Fermi velocity and density of states near the Fermi level across crystals of the CdI2 type

Calculations with PBE+SOC in FLEUR gave the Fermi velocity and density of states near the Fermi level listed here. The table holds 8 crystals of the CdI2 type. Geometry: relaxed with PBEsol before the calculations shown here. Unlike the other columns, the mean atomic mass is not computed. The formula gives it.

\begin{tabular}{lrrr}
\hline
crystal & mean atomic mass (u) & mean Fermi velocity (×10⁵ m/s) & DOS within 0.2 eV of the Fermi level (states/eV per atom) \\
\hline
TiW2 & 138.52 & 3.59 & 1.1 \\
TiMo2 & 79.92 & 3.96 & 1.0 \\
TiNb2 & 77.89 & 2.77 & 1.4 \\
BaSi2 & 64.50 & 5.70 & 0.4 \\
SrSi2 & 47.93 & 6.23 & 0.2 \\
CaSi2 & 32.08 & 6.48 & 0.2 \\
MgSi2 & 26.82 & 8.80 & 0.2 \\
LiSi2 & 21.04 & 5.55 & 0.4 \\
\hline
\end{tabular}

There is a tendency here. A higher Fermi velocity mostly means a lower density of states near the Fermi level. The mean density of states near the Fermi level is 1.2 states/eV per atom for the 3 crystals that contain titanium, and 0.3 states/eV per atom for the others.